Results for crystals of three elements: mean nearest-neighbour distance, formation energy and density

Collected below are the mean nearest-neighbour distance, formation energy and density of 14 crystals of three elements, obtained from PBEsol+D3(BJ)-ATM calculations carried out with the unnamed plane-wave code. The column for mean atomic mass stands apart from the others, being derived from the formula rather than calculated.

| crystal | structure | mean nearest-neighbour distance (Å) | formation energy (eV/atom) | density (g/cm³) | mean atomic mass (u) |
|---|---|---|---|---|---|
| Mg2AlTl | F-43m | 3.0170 | 0.1167 | 5.5 | 70 |
| Zr4Se3S5 | Cm | 2.5591 | −1.5506 | 4.9 | 64 |
| Hf4Se3S5 | Cm | 2.5423 | −1.5530 | 7.2 | 93 |
| In3AsP2 | P3m1 | 2.5375 | −0.1446 | 5.2 | 80 |
| GaInSe2 | P-6m2 | 2.5240 | −0.4592 | 5.6 | 86 |
| Hf3SnS8 | P2 | 2.4842 | −1.3054 | 6.0 | 76 |
| WSeS | R3m | 2.4327 | −0.8055 | 9.3 | 98 |
| NbMo3S8 | P-6m2 | 2.3985 | −1.1140 | 5.3 | 53 |
| TaMo3S8 | P-6m2 | 2.3983 | −1.1150 | 6.0 | 60 |
| ReMo3S8 | P-6m2 | 2.3818 | −0.9336 | 6.2 | 61 |
| ReMoS4 | P-6m2 | 2.3817 | −0.7775 | 7.0 | 68 |
| LiAlO2 | R-3m | 1.9490 | −2.8660 | 3.5 | 16 |
| ZrGeO4 | I-4m2 | 1.9239 | −2.5238 | 5.1 | 38 |
| LiAlO2 | P4_12_12 | 1.7954 | −2.7868 | 2.7 | 16 |

At the upper end of the mean nearest-neighbour distance values stands Mg2AlTl with 3.0170 Å. The lower end is held by LiAlO2 (P4_12_12), with 1.7954 Å. Crystals with a larger mean nearest-neighbour distance tend to have a higher mean atomic mass as well. The tendency is not without exceptions. Thus Mg2AlTl has a larger mean nearest-neighbour distance than WSeS (3.0170 Å against 2.4327 Å), yet its mean atomic mass is lower: 70 u compared with 98 u. Another departure concerns Zr4Se3S5, whose mean nearest-neighbour distance of 2.5591 Å is larger than the 2.5240 Å of GaInSe2. Even so, the mean atomic mass of Zr4Se3S5 (64 u) is lower than that of GaInSe2 (86 u). Between WSeS and TaMo3S8, the mean nearest-neighbour distance hardly differs (2.4327 Å compared with 2.3983 Å), while the mean atomic mass differs markedly (98 u compared with 60 u).